For 14 films with (311) faces, the work function and mean nearest-neighbour distance were calculated at the PBEsol level using the unnamed code. The results are collected in the following table.

```
crystal        crystal structure                     film  work function (eV)  mean nearest-neighbour distance (Å)
ThB6(311)                  Pm-3m                    3.7 Å                 4.1                                1.807
Cu2O(311)                  Pn-3m                    7.6 Å                 5.4                                1.827
Co3Rh(311)            Cu3Au type                    4.3 Å                 4.8                                2.358
Cu(311)                      fcc                    4.3 Å                 4.5                                2.424
Al3NiPt2(311)                  –   7 Å, Ni at the surface                 4.3                                2.453
VIr3(311)             Cu3Au type                    3.4 Å                 4.8                                2.474
Cu3Pd(311)            Cu3Au type                    5.5 Å                 4.7                                2.486
Rh(311)                      fcc                    4.6 Å                 5.2                                2.487
Al2Pt(311)          antifluorite                   10.7 Å                 4.4                                2.490
Al3InPt2(311)                  –   7 Å, In at the surface                 4.4                                2.509
InPt3(311)            Cu3Au type                    4.8 Å                 4.9                                2.626
CuAu3(311)            Cu3Au type                    7.2 Å                 5.0                                2.626
PtRh4(311)                     –  11 Å, Pt at the surface                 5.4                                2.642
Mg2Ge(311)          antifluorite                   17.3 Å                 3.8                                2.680
```

Within this set, the mean nearest-neighbour distance does not follow the work function in any clear way. The mean nearest-neighbour distance ranges from 1.807 Å for ThB6(311) to 2.680 Å for Mg2Ge(311).